### Results for crystals that contain tin: volume per atom and Poisson's ratio

The table below lists volume per atom and Poisson's ratio for 6 crystals that contain tin. All values were calculated at the MACE-MPA-0+D3(BJ) level with MACE.

| crystal | volume per atom (Å³) | Poisson's ratio |
|---|---|---|
| PtSnSe2S2 (P2/m) | 21.979 | 0.294 |
| Ba2SnPbO6 (Fm-3m) | 15.224 | 0.268 |
| Ba3Hf2SnO9 (P4/mmm) | 14.547 | 0.245 |
| Zr2HfSnO8 (C222) | 14.409 | 0.406 |
| Ba4Hf2TiSnO12 (I4/mmm) | 14.102 | 0.243 |
| SnSiO4 (I4_1md) | 10.133 | 0.320 |

Within this set, the volume per atom does not follow the Poisson's ratio in any evident way. The 3 crystals that contain barium have a mean Poisson's ratio of 0.252. For the others the mean is 0.340. At the upper end of the Poisson's ratio range is Zr2HfSnO8 with 0.406. At the lower end is Ba4Hf2TiSnO12 with 0.243.